The table lists the lattice parameter c and volume per atom of 7 crystals of space group R-3c, calculated with revPBE+D3(BJ) in CP2K. Mean atomic masses were determined from the formulas and are not computed results.

```
crystal  c (Å)  volume per atom (Å³)  mean atomic mass (u)
In2S3    17.41                 21.93                 65.16
Ga2S3    16.46                 17.82                 47.13
LiS3N    16.45                 15.83                 23.43
GaF3     13.38                 12.09                 31.68
AlF3     12.57                 11.04                 20.99
Ga2O3    13.54                  9.98                 37.49
Al2O3    12.96                  8.45                 20.39
```

Crystals with a larger lattice parameter c tend to have a larger volume per atom. The tendency does not hold for Ga2O3 relative to GaF3: with 13.54 Å against 13.38 Å, Ga2O3 has the larger lattice parameter c, but its volume per atom of 9.98 Å³ is smaller than that of GaF3, 12.09 Å³. With 21.93 Å³, In2S3 shows the largest volume per atom of the crystals listed, whereas Al2O3 shows the smallest volume per atom, 8.45 Å³. A mean volume per atom of 18.53 Å³ is found for the 3 crystals that contain sulfur, against 10.39 Å³ for the rest.